## Crystals of three elements: density, formation energy and mean nearest-neighbour distance

I ran RPBE calculations in SIESTA 5.4.2 on 13 crystals of three elements, and the table below collects their density, formation energy and mean nearest-neighbour distance.

| crystal | structure | density (g/cm³) | formation energy (eV/atom) | mean nearest-neighbour distance (Å) |
|---|---|---|---|---|
| Al2PN | P-4m2 | 2.675 | -0.71 | 2.09 |
| Ti7C2N5 | C2/m | 5.106 | -1.55 | 2.13 |
| PdPtCl8 | Imm2 | 3.878 | -0.40 | 2.34 |
| KBiF4 | Cmmm | 4.212 | -2.63 | 2.36 |
| Ga2SbP | P3m1 | 4.561 | -0.22 | 2.51 |
| YFeSi | P4/nmm | 5.284 | -0.57 | 2.54 |
| NiAs2Se6 | P-31m | 5.417 | 0.15 | 2.55 |
| Re2WMo5 | P-4m2 | 13.414 | 0.01 | 2.59 |
| Hg4TeS3 | P-4m2 | 7.286 | -0.40 | 2.64 |
| Mo2SiGe3 | Amm2 | 7.864 | -0.13 | 2.69 |
| BaGa4Cu3 | P4/mmm | 6.199 | -0.17 | 2.71 |
| Zr3Ta2Si3 | P6_3/mcm | 8.206 | -0.77 | 2.73 |
| Zr2CuPt | P4/mmm | 9.895 | -0.54 | 2.88 |

- Of all entries, Zr2CuPt shows the largest mean nearest-neighbour distance, 2.88 Å. At the other end is Al2PN, with 2.09 Å.
- I see a tendency for a higher density to go with a larger mean nearest-neighbour distance. It is not without exceptions.
- Compare Re2WMo5 with BaGa4Cu3: Re2WMo5 has the higher density (13.414 g/cm³ versus 6.199 g/cm³), but a mean nearest-neighbour distance (2.59 Å) that is smaller than that of BaGa4Cu3 (2.71 Å).